## Mean nearest-neighbour distance and work function calculated for films that contain silicon

This table records the calculated mean nearest-neighbour distance and work function for 13 films that contain silicon. All calculations were done with PBE in Quantum ESPRESSO.

```
crystal	crystal structure	film	mean nearest-neighbour distance (Å)	work function (eV)
TiSi(100)	Cmmm	14.5 Å	2.625	3.8
SrZnPdSi2(100)	I-4m2	8.5 Å	2.595	3.8
WSiGe(010)	–	8 Å, Ge at the surface	2.591	4.3
HfMoSi(001)	Pnma	4.1 Å	2.589	4.3
TiTaSi3Ge(100)	C2	8.5 Å	2.545	4.2
W2MoSi6(001)	C222	13.3 Å	2.511	4.3
LaCoSi(100)	P4/nmm	10.1 Å	2.478	2.9
Ti2PdPtSi2(100)	Pmn2_1	5.7 Å	2.471	4.5
Co3Ni2Si5(110)	–	10 Å, Ni at the surface	2.385	4.7
CoSi2(111)	fluorite	9.3 Å	2.306	5.2
FeSi2(111)	fluorite	9.3 Å	2.300	4.9
CoMoSi(110)	half-Heusler	3.9 Å	2.263	4.6
Si3Sn3S2O10(010)	–	10 Å, S at the surface	1.908	5.5
```

The work function and the mean nearest-neighbour distance mostly ran in opposite directions: crystals with a larger work function generally showed a smaller mean nearest-neighbour distance. Comparing WSiGe(010) with LaCoSi(100) went against the tendency: the work function of WSiGe(010) was larger (4.3 eV against 2.9 eV), yet its mean nearest-neighbour distance was larger (2.591 Å against 2.478 Å). The largest mean nearest-neighbour distance in the table was found for TiSi(100) (2.625 Å), the smallest mean nearest-neighbour distance for Si3Sn3S2O10(010) (1.908 Å).